The table lists the density, mean nearest-neighbour distance and minimum direct gap of 9 crystals that contain barium, as calculated with PBEsol in GPAW 26.7.0. Values of mean atomic mass are taken from the formula and were not calculated.

```
crystal     structure  density (g/cm³)  mean atomic mass (u)  mean nearest-neighbour distance (Å)  minimum direct gap (eV)
BaZrAl2O6         R32             5.80                    38                                 2.00                    3.089
BaSr2Ti3O9     P4/mmm             5.49                    40                                 2.12                    2.092
Ba2HfTiO6        Amm2             7.20                    60                                 2.13                    3.099
BaTi2SnO6      P4/mmm             6.06                    45                                 2.13                    1.018
Ba3WO6            R-3             6.29                    69                                 2.15                    3.030
BaMgZrHfO6        I-4             6.69                    53                                 2.16                    3.840
BaS2           I4/mmm             4.03                    67                                 2.48                    1.147
BaSrO2           R-3m             5.64                    64                                 2.64                    2.474
BaCa2Bi2        P-3m1             5.34                   127                                 3.27                    1.217
```

The density is highest for Ba2HfTiO6 and lowest for BaS2, with values of 7.20 g/cm³ and 4.03 g/cm³ respectively. In general, the density is higher where the minimum direct gap is larger. Not all crystals follow this pattern. For BaSr2Ti3O9, the minimum direct gap is 2.092 eV and thus larger than the 1.018 eV of BaTi2SnO6, while the density of BaSr2Ti3O9 (5.49 g/cm³) is lower than that of BaTi2SnO6 (6.06 g/cm³).

Calculations of this kind leave open whether all of these crystals can be made, and some of them exist only on paper.